C-axis product of resistivity and mean free path and formation energy in crystals of space group P-3m1

Below are c-axis product of resistivity and mean free path and formation energy for 10 crystals of space group P-3m1. The values come from PBE calculations run in VASP 6.6.1.

| crystal | c-axis product of resistivity and mean free path (×10⁻¹⁶ Ω m²) | formation energy (eV/atom) |
|---|---|---|
| Al2FeCo3 | 24.638 | -0.431 |
| HfNbC2 | 19.478 | -0.334 |
| Al3Rh2Ru | 18.220 | -0.986 |
| HfTaC2 | 14.184 | -0.409 |
| Sc3Cu2Ru | 9.642 | -0.389 |
| Al2CuRu3 | 9.466 | -0.269 |
| Zr3CN2 | 9.091 | -1.513 |
| Hf3CN2 | 8.899 | -1.552 |
| Ti3CN2 | 7.502 | -1.477 |
| Al3Cu | 6.879 | -0.037 |

Al2FeCo3 has the largest c-axis product of resistivity and mean free path in the table, 24.638 ×10⁻¹⁶ Ω m². Al3Cu has the smallest, 6.879 ×10⁻¹⁶ Ω m². Across these crystals, c-axis product of resistivity and mean free path does not follow formation energy in any clear way. Only one element changes in the series Ti3CN2 7.502 ×10⁻¹⁶ Ω m², Zr3CN2 9.091 ×10⁻¹⁶ Ω m², Hf3CN2 8.899 ×10⁻¹⁶ Ω m². The c-axis product of resistivity and mean free path does not move in one direction down the group. Of the crystals listed, 3 contain nitrogen. For them the c-axis product of resistivity and mean free path averages 8.497 ×10⁻¹⁶ Ω m². The remaining crystals average 14.644 ×10⁻¹⁶ Ω m².